The table lists maximum zone-centre phonon frequency without LO shift, shear modulus and transverse speed of sound for 10 crystals that contain vanadium. All values were calculated with PET-MAD-S 1.6 in UPET 0.3.1.

\begin{tabular}{lrrrr}
\hline
crystal & structure & max. phonon at Γ, no LO shift (cm⁻¹) & shear modulus (GPa) & transverse speed of sound (km/s) \\
\hline
VMoSi2 & Pmmm & 412 & 78.3 & 3.53 \\
VN & WC type & 614 & 259.6 & 6.41 \\
Nb2V2CN3 & P3m1 & 675 & 206.5 & 5.36 \\
TaV2N3 & P-6m2 & 672 & 251.6 & 5.12 \\
TaVAl6 & P4/mmm & 384 & 104.4 & 4.38 \\
VTlC2 & R3m & 770 & 34.9 & 2.10 \\
Ta5VC6 & C2/m & 684 & 146.7 & 3.34 \\
VGe2Sb & R3m & 256 & 23.2 & 1.85 \\
Sr2VGaO6 & P4/mmm & 730 & 108.4 & 4.38 \\
V2In4O7 & P-3m1 & 870 & 12.1 & 1.58 \\
\hline
\end{tabular}

The highest shear modulus belongs to VN (259.6 GPa), and the lowest shear modulus to V2In4O7 (12.1 GPa). Where the shear modulus is higher, the transverse speed of sound is mostly higher too. Ta5VC6 and TaVAl6 go against this. Ta5VC6 has the higher shear modulus (146.7 GPa against 104.4 GPa) but the lower transverse speed of sound (3.34 km/s against 4.38 km/s). Split the table. The 3 crystals that contain nitrogen average 239.2 GPa in shear modulus, the remaining ones 72.6 GPa.